## The band gap, volume per atom and density of crystals of space group C2/m

For 8 crystals of space group C2/m, the table shows the band gap, volume per atom and density. These were obtained from PBE calculations in VASP. The column with the mean atomic mass is not a computed result. It is derived from the formula.

```
crystal    band gap (eV)  volume per atom (Å³)  density (g/cm³)  mean atomic mass (u)
Ca6MgAu              0.0                 34.77             2.76                    58
AgPS3                1.3                 25.24             3.09                    47
LaAlSi2O7            4.4                 11.84             4.26                    30
NbCuO3               1.1                 15.71             4.32                    41
CaMnTe2              0.6                 28.53             5.10                    88
LaYRu4P4             0.0                 16.43             7.64                    76
Zr2V2WMo             0.0                 17.55             8.90                    94
Au5Pt                0.0                 17.50            18.66                   197
```

In most cases, a higher mean atomic mass goes with a smaller band gap. CaMnTe2 and Ca6MgAu go against this tendency. The mean atomic mass of CaMnTe2 is higher, 88 u against 58 u. Yet its band gap is larger, 0.6 eV against 0.0 eV.